**Single layers: calculated work function and density of states near the Fermi level**

The following table gives calculated work function and density of states near the Fermi level for 8 single layers. The calculations used r2SCAN and were carried out in GPAW 26.7.0. Before these calculations, all structures had been relaxed with PBE.

| crystal | work function (eV) | DOS within 0.2 eV of the Fermi level (states/eV per atom) |
|---|---|---|
| TaMoSe4 | 5.58 | 0.5 |
| CrSe2 | 6.07 | 0.6 |
| VS2 | 5.55 | 0.3 |
| TiSnSe2S2 | 6.15 | 0.2 |
| WMoTe4 | 4.62 | 0.1 |
| TaTe2 | 4.99 | 0.9 |
| TiWTe4 | 5.15 | 0.5 |
| Nb2PdSe2S4 | 5.68 | 0.1 |

There is no clear connection here between work function and density of states near the Fermi level. The largest work function in the table belongs to TiSnSe2S2, and the smallest work function belongs to WMoTe4.